### On the extinction coefficient at 589 nm, reflectance at 589 nm, extinction coefficient at 193 nm and refractive index at 193 nm of crystals that contain arsenic

The table lists extinction coefficient at 589 nm, reflectance at 589 nm, extinction coefficient at 193 nm and refractive index at 193 nm for 6 crystals that contain arsenic, calculated with r2SCAN (shifted to the G0W0@r2SCAN gap) in VASP.

| crystal | extinction coefficient at 589 nm | reflectance at 589 nm (%) | extinction coefficient at 193 nm | refractive index at 193 nm |
|---|---|---|---|---|
| MgAs2P2 (P2_1/c) | 0.249 | 32 | 2.666 | 2.190 |
| MgAs4 (P2_1/c) | 0.464 | 36 | 2.572 | 1.639 |
| MgSiAs2 (I-42d) | 0.001 | 28 | 2.441 | 1.777 |
| MgAs3P (Pc) | 0.370 | 34 | 2.713 | 1.863 |
| Mg2AsP7 (P1) | 0.118 | 30 | 2.557 | 2.564 |
| AlGa4In3As8 (Pm) | 0.226 | 32 | 2.885 | 1.655 |

The extinction coefficient at 589 nm spans from 0.001 for MgSiAs2 to 0.464 for MgAs4. Broadly, a crystal with a higher reflectance at 589 nm also has a higher extinction coefficient at 589 nm.